## The volume per atom and density of crystals of space group P3m1

We calculated the volume per atom and density of 10 crystals of space group P3m1. The calculations used PBEsol and were run in SIESTA. The mean atomic mass comes from the formula, not from the calculations.

```
crystal,mean atomic mass (u),volume per atom (Å³),density (g/cm³)
HfMoCO,76,11.2,11.2
Hg3Te2Se,156,31.6,8.2
Ni2Pd2Te2SeS,87,17.8,8.1
InCuTe2,108,30.2,6.0
YInN2,58,16.7,5.7
Si2Pb,88,26.4,5.5
GeSn,96,29.3,5.4
In2AsP,84,27.2,5.1
SrGeCO,47,19.0,4.1
SiC5,15,7.3,3.3
```

The volume per atom ranges from 7.3 Å³ for SiC5 to 31.6 Å³ for Hg3Te2Se. In general, a larger volume per atom goes with a higher mean atomic mass. Compare SrGeCO with HfMoCO. The volume per atom is 19.0 Å³ for SrGeCO and 11.2 Å³ for HfMoCO. The mean atomic mass is 47 u for SrGeCO and 76 u for HfMoCO, so it is lower for the crystal with the larger volume per atom. Of the crystals in the table, 3 contain carbon. They average 12.5 Å³ in volume per atom. The remaining crystals average 25.6 Å³. Whether every crystal in this list can be made is not shown by these calculations. Some are known only on paper.